Volume per atom and Fermi velocity of crystals of space group P4/mmm

The volume per atom and Fermi velocity given here for 18 crystals of space group P4/mmm are calculated values (WC, Quantum ESPRESSO 7.5).

| crystal | volume per atom (Å³) | mean Fermi velocity (×10⁵ m/s) |
|---|---|---|
| NiCu | 10.79 | 2.554 |
| LiSc | 21.51 | 2.844 |
| NiPt | 12.93 | 3.156 |
| Pt3Ir | 14.90 | 3.320 |
| FeNi | 10.82 | 4.755 |
| NbAg | 16.94 | 5.112 |
| TaVC2 | 10.06 | 5.295 |
| Al2SbAs | 20.87 | 6.342 |
| TiTaC2 | 10.53 | 6.865 |
| HfTiCN | 10.83 | 6.878 |
| GaAlAs2 | 18.53 | 7.024 |
| ZrTaC2 | 11.80 | 7.487 |
| GaBiN2 | 13.63 | 7.627 |
| ZrNbCN | 11.56 | 7.856 |
| HfTaC2 | 11.60 | 7.974 |
| TaNbC2 | 11.05 | 8.605 |
| ZrNbN2 | 11.20 | 8.843 |
| SnPb | 30.06 | 12.071 |

The largest volume per atom in the table is found for SnPb, with 30.06 Å³. The smallest volume per atom is that of TaVC2, with 10.06 Å³. In this set of crystals, the Fermi velocity does not follow the volume per atom in any clear way. For the 7 crystals that contain carbon, the mean volume per atom is 11.06 Å³. For the remaining crystals it is 16.56 Å³. Descending the group in the series TiTaC2 10.53 Å³, ZrTaC2 11.80 Å³, HfTaC2 11.60 Å³ does not change the volume per atom in a consistent direction. Although the volume per atom of NiCu (10.79 Å³) is close to that of HfTiCN (10.83 Å³), their Fermi velocity differs markedly: 2.554 ×10⁵ m/s against 6.878 ×10⁵ m/s.